A comparison of volume per atom and density among crystals that contain magnesium

The following table summarises calculated volume per atom and density for 11 crystals that contain magnesium, obtained with PET-OMAD-S in UPET. Of the quantities in the table, the mean atomic mass is the one that follows from the formula rather than from a calculation.

```
crystal       structure  volume per atom (Å³)  density (g/cm³)  mean atomic mass (u)
MgZn3O4              Pm                11.828            4.992                  35.6
MgSnTeSe            R3m                25.993            5.583                  87.4
Mg2HfB6            R-3m                 9.593            5.615                  32.4
Mg2Zn            I4/mmm                19.010            3.319                  38.0
KMg4As2P         P4/mmm                24.083            2.733                  39.6
Mg4Au3Rh          Im-3m                16.437            9.989                  98.9
Mg4Si3GeSe12         R3                21.291            4.686                  60.1
MgInP2C2           Pmm2                16.932            3.679                  37.5
Mg2WMoH4O10          P1                11.813            3.845                  27.4
MgZnO2           Pmn2_1                11.864            4.258                  30.4
Mg3Cu3Bi4         P-43m                26.245            6.956                 109.9
```

The volume per atom ranges from 9.593 Å³ for Mg2HfB6 to 26.245 Å³ for Mg3Cu3Bi4. The volume per atom and the mean atomic mass broadly rise together. Where the volume per atom is larger, the mean atomic mass is usually higher too. A counterexample is provided by KMg4As2P, whose volume per atom of 24.083 Å³ is larger than the 16.437 Å³ of Mg4Au3Rh, while its mean atomic mass of 39.6 u is lower than that of Mg4Au3Rh, which is 98.9 u.